The following table contains calculated elastic constant C33 and longitudinal speed of sound for 15 crystals of space group P-42m. The calculations used PET-OMat-S as implemented in UPET.

```
crystal    C33 (GPa)  longitudinal speed of sound (km/s)
Li2HgI4         14.7                               1.929
Ga2CoTe4        42.9                               3.025
Zn3Al5Au4       97.8                               3.431
Al5Au4Sn3      100.4                               3.595
ZnIn2S4         53.8                               4.154
Mn3ZnF8        139.2                               5.108
Y2ScGaN4       151.3                               6.226
Si14SnPb       122.8                               6.440
Si14GeSn       136.9                               7.384
ScAlGa2N4      224.1                               7.581
ScAl2InN4      234.6                               7.622
Al2GaInN4      237.2                               7.639
Si14SnC        141.0                               7.710
ScGaB2N4       425.9                               8.027
ScAl2GaN4      237.2                               8.313
```

A higher elastic constant C33 tends to accompany a higher longitudinal speed of sound, though not in every case. Although Mn3ZnF8 has a higher elastic constant C33 than Si14SnPb (139.2 GPa and 122.8 GPa), its longitudinal speed of sound of 5.108 km/s is lower than the 6.440 km/s of Si14SnPb. Mn3ZnF8 and Si14SnC have nearly the same elastic constant C33 (139.2 GPa and 141.0 GPa) but clearly different values of longitudinal speed of sound (5.108 km/s and 7.710 km/s).